Distance to the site's neighbours, change in volume per atom and density of states near the Fermi level of point defects in crystals that contain antimony

We ran r2SCAN calculations in the unnamed code for 10 point defects in crystals that contain antimony. The table shows the resulting distance to the site's neighbours, change in volume per atom and density of states near the Fermi level.

```
crystal      crystal structure                      defect  mean distance to neighbours (Å)  change in volume (%)  DOS within 0.4 eV of the Fermi level (states/eV per atom)
Al4SbP3                    R3m  Zn-doped, cell of 32 atoms                            2.393                 -0.62                                                        0.1
Sb                        R-3m                    1.85% Au                            2.947                 -1.97                                                        0.2
Cu3SbTe4                 I-42m  Ag-doped, cell of 32 atoms                            2.736                  1.41                                                        0.4
Cu3SbS4                  I-42m                     6.25% N                            1.974                 -2.94                                                        0.3
Mg6CuSb                   Amm2                    8.33% Cd                            3.086                 -1.59                                                        0.3
GaInSbAs                   R3m  Sn-doped, cell of 28 atoms                            2.699                 -0.32                                                        0.1
AuSnSb                   P2_13  Se-doped, cell of 24 atoms                            2.761                 -0.58                                                        0.3
In3Sb2P                   P3m1                      25% Ge                            2.673                 -3.36                                                        0.2
NiSb                 NiAs type  Sn-doped, cell of 32 atoms                            2.629                 -0.19                                                        0.5
La6Bi3SbAs2               C2/m   P-doped, cell of 36 atoms                            3.152                 -1.32                                                        0.1
```

We find no clear link between distance to the site's neighbours and density of states near the Fermi level in this data. For Ag-doped Cu3SbTe4 and Sn-doped GaInSbAs, the distance to the site's neighbours is close: 2.736 Å versus 2.699 Å. The density of states near the Fermi level is not close: 0.4 states/eV per atom versus 0.1 states/eV per atom. Of all crystals in the table, P-doped La6Bi3SbAs2 has the largest distance to the site's neighbours (3.152 Å). Cu3SbS4 with 6.25% N has the smallest distance to the site's neighbours (1.974 Å).